Crystals of space group Cmmm that contain sulfur: calculated mean nearest-neighbour distance and density

Using MACE-MPA-0 in MACE 0.3.16, we calculate the mean nearest-neighbour distance and density for each of 12 crystals of space group Cmmm that contain sulfur. The table shows the values.

| crystal | mean nearest-neighbour distance (Å) | density (g/cm³) |
|---|---|---|
| V2S5 | 2.2673 | 2.9 |
| TiSO | 2.1191 | 3.6 |
| TiSnS4 | 2.4412 | 3.8 |
| NbCrS4 | 2.3744 | 3.9 |
| GeSnS4 | 2.4535 | 4.0 |
| SiGeS2O2 | 2.0398 | 4.0 |
| FeSbS4 | 2.3232 | 4.1 |
| NbFeS4 | 2.2712 | 4.3 |
| TiPbS4 | 2.4537 | 4.5 |
| GeSnS2O2 | 2.1777 | 4.9 |
| WSO6 | 1.7041 | 5.2 |
| Sn4SeS3 | 2.9356 | 5.2 |

No clear tendency connects mean nearest-neighbour distance and density in the table. With almost equal mean nearest-neighbour distance, 2.2673 Å for V2S5 and 2.2712 Å for NbFeS4, the two crystals still differ clearly in density (2.9 g/cm³ and 4.3 g/cm³). The mean nearest-neighbour distance is largest for Sn4SeS3, at 2.9356 Å, and smallest for WSO6, at 1.7041 Å.